Density of states near the Fermi level and defect formation energy in a set of point defects in crystals that contain molybdenum

Here we look at 15 point defects in crystals that contain molybdenum. Their density of states near the Fermi level and defect formation energy were calculated with LDA, using GPAW, and are given in the table.

| crystal | crystal structure | defect | DOS within 0.4 eV of the Fermi level (states/eV per atom) | defect formation energy (eV) |
|---|---|---|---|---|
| Mo3Ge | Pm-3n | Mo vacancy, cell of 31 atoms | 0.53 | 2.01 |
| Mo3Si | Pm-3n | Mo vacancy, cell of 31 atoms | 0.51 | 2.05 |
| TiAlMoC | P-6m2 | Al-on-Mo antisite, cell of 32 atoms | 0.46 | 1.20 |
| MoN | P6_3mc | N vacancy (site 2 of 2), cell of 31 atoms | 0.44 | 0.83 |
| WMo3N4 | P-3m1 | Mo-on-W antisite, cell of 32 atoms | 0.42 | -0.51 |
| TaWMoP3 | P3m1 | O interstitial, cell of 25 atoms | 0.40 | 1.02 |
| NbW2MoSi8 | P2/m | Si vacancy (next to 2 Mo, 5 Si and 3 W), cell of 23 atoms | 0.38 | 3.25 |
| ZrHfMoN3 | P3m1 | Hf vacancy (site 1 of 2), cell of 47 atoms | 0.37 | 2.49 |
| TaWMo3P5 | P3m1 | Mo vacancy (site 1 of 3), cell of 29 atoms | 0.37 | 2.60 |
| W2MoSi5Ge | Fmm2 | Si vacancy (next to 3 Ge, 3 Mo, 2 Si and 2 W), cell of 26 atoms | 0.35 | 2.55 |
| WMoN2 | P3m1 | Mo vacancy (site 1 of 2), cell of 31 atoms | 0.35 | 1.22 |
| WMoSi3Ge | P4mm | Si vacancy (next to 1 Ge, 1 Mo, 4 Si and 4 W), cell of 23 atoms | 0.34 | 2.95 |
| HfMoCN | P3m1 | Hf vacancy, cell of 35 atoms | 0.31 | 3.30 |
| WMoB4 | R3m | B vacancy (site 3 of 4), cell of 23 atoms | 0.28 | 0.47 |
| ReMoS4 | – | Re vacancy, sheet, cell of 35 atoms | 0.19 | 1.45 |

The density of states near the Fermi level and the defect formation energy do not seem to be connected in any clear way here. Looking at the density of states near the Fermi level, the two ends are the Mo vacancy in Mo3Ge (0.53 states/eV per atom) and the Re vacancy in ReMoS4 (0.19 states/eV per atom).

The defect energies are for neutral defects, where atoms are exchanged with the pure elements.